**Table of density and volume per atom for crystals of the CdI2 type**

The table lists the density and volume per atom of 7 crystals of the CdI2 type, as calculated with vdW-DF-cx in VASP 6.6.1. No calculation is involved in the mean atomic mass, which is given by the formula of each crystal.

```
crystal,density (g/cm³),volume per atom (Å³),mean atomic mass (u)
SnS2,4.43,22.9,61
FeI2,5.78,29.7,103
SnSe2,5.95,25.7,92
HfS2,6.18,21.7,81
TaS2,7.21,18.8,82
PtS2,8.17,17.6,86
TaSe2,8.81,21.3,113
```

As a rule, crystals whose volume per atom is larger have a lower density. An exception is formed by FeI2 and SnS2: FeI2 has the larger volume per atom (29.7 Å³ against 22.9 Å³), yet its density is higher (5.78 g/cm³ against 4.43 g/cm³). The atoms of FeI2 are heavier on average than those of SnS2 (103 u against 61 u). This accounts for the greater density of FeI2, even though its volume per atom is larger. The mean volume per atom is 20.2 Å³ among the 4 crystals that contain sulfur and 25.6 Å³ among the others.